# Table of volume per atom and density for crystals of space group R-3m

Here 16 crystals of space group R-3m are listed with volume per atom and density. These values were calculated in VASP 6.6.1 with PBE.

| crystal | volume per atom (Å³) | density (g/cm³) |
|---|---|---|
| NaLiS2 | 17.6 | 2.2 |
| Si3Br | 24.6 | 2.8 |
| Mo2Si5 | 23.4 | 3.4 |
| YF | 19.8 | 4.5 |
| MgCdTe3 | 36.0 | 4.8 |
| Be2Se3 | 17.6 | 4.8 |
| As3P2 | 18.3 | 5.2 |
| Cd3Br2 | 31.3 | 5.3 |
| NdBi2S3 | 33.1 | 5.5 |
| Pr4Hg | 45.9 | 5.5 |
| MgCd2Te3 | 29.7 | 5.9 |
| ZrV | 18.5 | 6.4 |
| CdTe2 | 30.2 | 6.7 |
| SmAgTe2 | 30.3 | 7.0 |
| Tl2As3 | 26.7 | 7.9 |
| Ta2Si2O | 14.3 | 10.1 |

Sorting the table by the volume per atom does not bring the densities into any clear order. Density is the mean atomic mass divided by the volume per atom. With the mass in u and the volume in Å³, the quotient is multiplied by 1.6605 to give g/cm³. The volume per atom ranges from 14.3 Å³ for Ta2Si2O to 45.9 Å³ for Pr4Hg. The mean volume per atom is 31.8 Å³ for crystals that contain cadmium. There are 4 of them. The remaining crystals average 24.2 Å³. The volumes here come from PBE. They are usually slightly too large, so the densities are slightly too low.